## Table of density of states near the Fermi level, mean nearest-neighbour distance and Fermi velocity for crystals that contain palladium

Listed below are 12 crystals that contain palladium with their density of states near the Fermi level, mean nearest-neighbour distance and Fermi velocity. All values were computed with MS2 using GPAW 26.7.0.

| crystal | structure | DOS within 0.2 eV of the Fermi level (states/eV per atom) | mean nearest-neighbour distance (Å) | mean Fermi velocity (×10⁵ m/s) |
|---|---|---|---|---|
| PdPt | P4/mmm | 1.66 | 2.746 | 3.6 |
| PdTe | NiAs type | 0.50 | 2.776 | 5.9 |
| MgPd | CsCl type | 0.44 | 2.731 | 5.9 |
| ScGaPd2 | Heusler | 0.47 | 2.736 | 6.5 |
| ScAlPd2 | Heusler | 0.46 | 2.744 | 6.6 |
| ScInPd2 | Heusler | 0.47 | 2.818 | 6.8 |
| MnPd | CsCl type | 0.50 | 2.679 | 6.8 |
| AgPd | WC type | 0.47 | 2.788 | 6.9 |
| Li2GaPd | F-43m | 0.36 | 2.611 | 8.7 |
| GaPd | CsCl type | 0.34 | 2.652 | 8.8 |
| InPd | CsCl type | 0.32 | 2.811 | 10.8 |
| LiGa2Pd | Heusler | 0.21 | 2.634 | 11.1 |

Extremes of density of states near the Fermi level: maximum 1.66 states/eV per atom (PdPt), minimum 0.21 states/eV per atom (LiGa2Pd). Crystals with a higher density of states near the Fermi level tend to have a lower Fermi velocity. A deviation: MnPd has density of states near the Fermi level 0.50 states/eV per atom and Fermi velocity 6.8 ×10⁵ m/s, while MgPd has density of states near the Fermi level 0.44 states/eV per atom and Fermi velocity 5.9 ×10⁵ m/s. Although the density of states near the Fermi level of MnPd is higher, its Fermi velocity is higher.